# Crystals that contain nickel and their elastic constant C44, volume per atom, longitudinal speed of sound and density

This table covers 6 crystals that contain nickel. Their elastic constant C44, volume per atom, longitudinal speed of sound and density were calculated with PBEsol using the unnamed code.

```
crystal	structure	C44 (GPa)	volume per atom (Å³)	longitudinal speed of sound (km/s)	density (g/cm³)
Al3Ni2Rh	P4/mmm	127.74	12.229	6.7	6.8
TaNi2Si2	I4/mmm	90.55	12.587	5.9	9.4
Al4CoNiRu2	I4/mmm	124.29	12.410	6.9	7.2
NbNi2Si2	I4/mmm	91.02	12.664	6.8	7.0
TaNi	P4/nmm	110.59	14.072	4.9	14.1
ZnBe6Ni	R-3m	73.55	8.784	7.6	4.2
```

In this set the longitudinal speed of sound is highest for ZnBe6Ni (7.6 km/s) and lowest for TaNi (4.9 km/s). A higher density goes, on the whole, with a lower longitudinal speed of sound. Against the trend, Al4CoNiRu2 combines a higher density than Al3Ni2Rh (7.2 g/cm³ versus 6.8 g/cm³) with a higher longitudinal speed of sound (6.9 km/s versus 6.7 km/s).